## Table of elastic constant C11, maximum zone-centre phonon frequency without LO shift and density for crystals of space group P3m1

Calculated values of the elastic constant C11, maximum zone-centre phonon frequency without LO shift and density follow for 9 crystals of space group P3m1. The method is PET-OMAD-S+D3(BJ), and the program is UPET 0.3.1. The mean atomic mass comes from the formula alone, not from the calculations.

| crystal | C11 (GPa) | max. phonon at Γ, no LO shift (cm⁻¹) | mean atomic mass (u) | density (g/cm³) |
|---|---|---|---|---|
| YAgSe2 | 96.4 | 221.45 | 89 | 6.058 |
| Sc2AlInN4 | 233.2 | 724.73 | 36 | 4.524 |
| Ga6As5P | 129.7 | 361.37 | 69 | 5.291 |
| CdZnS2 | 98.6 | 337.00 | 60 | 4.724 |
| Mg2ZnCdSe4 | 76.2 | 320.36 | 68 | 4.533 |
| AlGeP | 144.1 | 445.40 | 44 | 3.494 |
| Mg2ZnCdS4 | 90.0 | 384.82 | 44 | 3.413 |
| Mg2ZnCdTe4 | 60.6 | 286.23 | 92 | 4.942 |
| ZnSiN2 | 330.5 | 1017.01 | 30 | 4.918 |

Highest value of elastic constant C11: ZnSiN2, 330.5 GPa. Lowest value: Mg2ZnCdTe4, 60.6 GPa. Crystals with a higher maximum zone-centre phonon frequency without LO shift mostly have a higher elastic constant C11 as well. An exception: Mg2ZnCdSe4, with a higher maximum zone-centre phonon frequency without LO shift than YAgSe2 (320.36 cm⁻¹ against 221.45 cm⁻¹), has an elastic constant C11 of 76.2 GPa, which is lower than the 96.4 GPa of YAgSe2. Likewise, Mg2ZnCdS4 has a higher maximum zone-centre phonon frequency without LO shift than CdZnS2 (384.82 cm⁻¹ vs. 337.00 cm⁻¹) and nevertheless a lower elastic constant C11 (90.0 GPa vs. 98.6 GPa). The values Mg2ZnCdS4 90.0 GPa, Mg2ZnCdSe4 76.2 GPa, Mg2ZnCdTe4 60.6 GPa show the elastic constant C11 falling at every step down the group. The 4 crystals that contain cadmium have a mean elastic constant C11 of 81.3 GPa. The others have a mean of 186.8 GPa.